### Maximum gap near the Fermi level, distance to the site's neighbours and change in volume per atom for a set of gallium-doped crystals that contain silicon

Here we look at 12 gallium-doped crystals that contain silicon. For each one, the maximum gap near the Fermi level, distance to the site's neighbours and change in volume per atom were calculated with PBE, using VASP.

```json
[
  {"crystal": "SiGe3O8", "crystal structure": "Pmmm", "defect": "Ga-doped, cell of 36 atoms", "max. gap near the Fermi level (eV)": 1.997, "mean distance to neighbours (Å)": 1.94, "change in volume (%)": 0.787},
  {"crystal": "Si5GeN8", "crystal structure": "R-3m", "defect": "Ga-doped, cell of 28 atoms", "max. gap near the Fermi level (eV)": 1.906, "mean distance to neighbours (Å)": 2.02, "change in volume (%)": 2.130},
  {"crystal": "Si2SnC3", "crystal structure": "P3m1", "defect": "Ga-doped, cell of 24 atoms", "max. gap near the Fermi level (eV)": 0.679, "mean distance to neighbours (Å)": 2.02, "change in volume (%)": -2.724},
  {"crystal": "ZnSiN2", "crystal structure": "R3m", "defect": "Ga-doped, −1% biaxial strain in the (0001) plane, cell of 28 atoms", "max. gap near the Fermi level (eV)": 0.835, "mean distance to neighbours (Å)": 1.94, "change in volume (%)": -0.304},
  {"crystal": "Si5Ge", "crystal structure": "Imm2", "defect": "Ga-doped, cell of 30 atoms", "max. gap near the Fermi level (eV)": 0.553, "mean distance to neighbours (Å)": 2.43, "change in volume (%)": 0.513},
  {"crystal": "Si3Sn", "crystal structure": "R3", "defect": "Ga-doped, cell of 24 atoms", "max. gap near the Fermi level (eV)": 0.235, "mean distance to neighbours (Å)": 2.50, "change in volume (%)": -1.974},
  {"crystal": "HfNiSi", "crystal structure": "I-4m2", "defect": "Ga-doped, −0.75% biaxial strain in the (001) plane, cell of 24 atoms", "max. gap near the Fermi level (eV)": 0.562, "mean distance to neighbours (Å)": 2.55, "change in volume (%)": 0.623},
  {"crystal": "SiGeO4", "crystal structure": "Cmmm", "defect": "Ga-doped, +1.6% biaxial strain in the (001) plane, cell of 24 atoms", "max. gap near the Fermi level (eV)": 2.733, "mean distance to neighbours (Å)": 1.97, "change in volume (%)": 0.537},
  {"crystal": "SiO2", "crystal structure": "P6_322", "defect": "Ga-doped, cell of 36 atoms", "max. gap near the Fermi level (eV)": 5.144, "mean distance to neighbours (Å)": 1.83, "change in volume (%)": 2.503},
  {"crystal": "Si3Ge3N8", "crystal structure": "R-3m", "defect": "Ga-doped, cell of 28 atoms", "max. gap near the Fermi level (eV)": 1.535, "mean distance to neighbours (Å)": 2.04, "change in volume (%)": 0.460},
  {"crystal": "HfSiC2", "crystal structure": "R3m", "defect": "Ga-doped, +2.25% biaxial strain in the (0001) plane, cell of 28 atoms", "max. gap near the Fermi level (eV)": 1.376, "mean distance to neighbours (Å)": 2.19, "change in volume (%)": 0.019},
  {"crystal": "Mg4SiSnO8", "crystal structure": "F-43m", "defect": "Ga-doped, cell of 28 atoms", "max. gap near the Fermi level (eV)": 2.260, "mean distance to neighbours (Å)": 2.12, "change in volume (%)": 1.799}
]
```

The largest distance to the site's neighbours in this table is that of Ga-doped HfNiSi, 2.55 Å, while the smallest is that of Ga-doped SiO2, 1.83 Å. There is a tendency here: the larger the maximum gap near the Fermi level, the smaller the distance to the site's neighbours. It does not hold for every pair. Compare Ga-doped Mg4SiSnO8 with Ga-doped ZnSiN2. Although Ga-doped Mg4SiSnO8 has the larger maximum gap near the Fermi level of the two (2.260 eV and 0.835 eV), its distance to the site's neighbours of 2.12 Å is larger than the 1.94 Å of Ga-doped ZnSiN2.